What you see in the table are the minimum optical phonon frequency and volume per atom of 8 crystals of two elements, calculated with PBE using VASP.

| crystal | min. optical phonon at Γ (cm⁻¹) | volume per atom (Å³) |
|---|---|---|
| BiSb (R3m) | 90 | 34.4 |
| P2Te (P6_3/mmc) | -94 | 26.3 |
| Ta2S5 (Cmmm) | -136 | 24.7 |
| AgP2 (P2_1/c) | 50 | 19.3 |
| Pt4Ru (I4/mmm) | 62 | 15.2 |
| TaRh3 (Cu3Au type) | 122 | 14.7 |
| LiZn (Fd-3m) | 134 | 14.7 |
| AlB2 (P6/mmm) | 286 | 8.6 |

The volume per atom is largest for BiSb (34.4 Å³) and smallest for AlB2 (8.6 Å³). If you sort by minimum optical phonon frequency, the volume per atom tends to drop as you go along. It is a tendency, not a strict rule. Not every pair fits. For BiSb the minimum optical phonon frequency is 90 cm⁻¹ and for Ta2S5 it is -136 cm⁻¹, so BiSb is ahead there. Its volume per atom, however, is larger: 34.4 Å³ for BiSb, 24.7 Å³ for Ta2S5. When you read these phonon frequencies, treat any negative value as an imaginary frequency. That is the sign that this form of the structure isn't stable.